**Table of maximum zone-centre phonon frequency without LO shift, density, minimum optical phonon frequency and mean nearest-neighbour distance for crystals of space group P6_3/mmc**

The following table gives the maximum zone-centre phonon frequency without LO shift, density, minimum optical phonon frequency and mean nearest-neighbour distance for 9 crystals of space group P6_3/mmc. The values are results of PET-OMat-S+D3(BJ) calculations run in UPET 0.3.1.

```
crystal  max. phonon at Γ, no LO shift (cm⁻¹)  density (g/cm³)  min. optical phonon at Γ (cm⁻¹)  mean nearest-neighbour distance (Å)
SrReH9                                   2145             4.83                               62                               1.7707
CaReH9                                   2113             4.46                              -36                               1.7574
AlS                                       498             2.31                               31                               2.3117
WS2                                       436             7.78                               23                               2.4072
MoSe2                                     349             7.10                               25                               2.5255
KZnP                                      326             3.16                               62                               2.7039
GaSe                                      300             5.02                               18                               2.4648
InSe                                      221             5.45                               18                               2.6623
CsHgSb                                    125             6.26                               26                               3.2350
```

Ordering the crystals by mean nearest-neighbour distance shows that the maximum zone-centre phonon frequency without LO shift mostly runs the other way. Those with a larger mean nearest-neighbour distance usually have a lower maximum zone-centre phonon frequency without LO shift. A counterexample is provided by SrReH9 and CaReH9. The former has the larger mean nearest-neighbour distance, 1.7707 Å as opposed to 1.7574 Å, but the higher maximum zone-centre phonon frequency without LO shift, 2145 cm⁻¹ as opposed to 2113 cm⁻¹.

Negative entries in the phonon frequency table represent imaginary frequencies. Their presence shows that the structure, as given, is not stable.